Calculations with PBEsol, carried out in Quantum ESPRESSO 7.5, give the electron affinity and minimum direct gap of the 7 films with (010) faces that contain nitrogen listed below. Structural relaxation had already been done with PBE, and the calculations use those structures.

```
crystal,crystal structure,film,electron affinity (eV),minimum direct gap (eV)
LiNO2(010),Imm2,12.9 Å,5.1,1.86
SiGeN2O(010),Cm,9.0 Å,4.9,1.81
GaInN2(010),Pmc2_1,5.9 Å,4.4,0.96
B2AsN(010),Cm,8.4 Å,4.3,0.86
Sc2AlN3(010),Immm,8.9 Å,3.3,0.61
Y3Sc2InN6(010),–,"7 Å, Y at the surface",2.7,0.72
La2YSc2InN6(010),–,"7 Å, La at the surface",1.7,0.42
```

Where the minimum direct gap is larger, the electron affinity is mostly larger too. For Y3Sc2InN6(010) and Sc2AlN3(010) the tendency does not hold. With 0.72 eV, the minimum direct gap of Y3Sc2InN6(010) is larger than the 0.61 eV of Sc2AlN3(010), yet its electron affinity, 2.7 eV, is smaller than 3.3 eV.